Crystals of space group C2/m that contain bismuth compared by density, density of states near the Fermi level and volume per atom

Below are density, density of states near the Fermi level and volume per atom of 10 crystals of space group C2/m that contain bismuth. None of the values is measured. They were computed in VASP with PBEsol. The mean atomic mass column needs no calculation. The formula alone fixes it.

| crystal | mean atomic mass (u) | density (g/cm³) | DOS within 0.2 eV of the Fermi level (states/eV per atom) | volume per atom (Å³) |
|---|---|---|---|---|
| Li3Al2Bi2 | 70 | 5.1 | 0.221 | 22.7 |
| Y4BiAsO4 | 70 | 6.3 | 0.133 | 18.7 |
| BiSbTe4 | 140 | 7.4 | 0.572 | 31.3 |
| Cu3BiSe4 | 89 | 7.5 | 0.407 | 19.8 |
| VBiTe4 | 128 | 7.6 | 0.828 | 28.2 |
| Ag3BiSe4 | 106 | 7.9 | 0.385 | 22.2 |
| Ag3BiTe4 | 130 | 8.2 | 0.385 | 26.4 |
| Au3BiSe4 | 139 | 10.3 | 0.287 | 22.5 |
| In2Pd3Bi2 | 138 | 10.7 | 0.426 | 21.5 |
| Bi | 209 | 10.7 | 0.547 | 32.3 |

The trend is positive. A higher mean atomic mass usually comes with a larger volume per atom. Au3BiSe4 and VBiTe4 form an exception. Au3BiSe4 has a higher mean atomic mass (139 u against 128 u). Its volume per atom is smaller all the same (22.5 Å³ against 28.2 Å³). BiSbTe4 and In2Pd3Bi2 have nearly the same mean atomic mass: 140 u and 138 u. Their volumes per atom differ clearly: 31.3 Å³ and 21.5 Å³. Mean volume per atom: 28.6 Å³ for the 3 crystals that contain tellurium, 22.8 Å³ for all others. Take Cu3BiSe4 19.8 Å³, Ag3BiSe4 22.2 Å³, Au3BiSe4 22.5 Å³. Only one element differs, each a row further down the same group. The volume per atom grows at every step.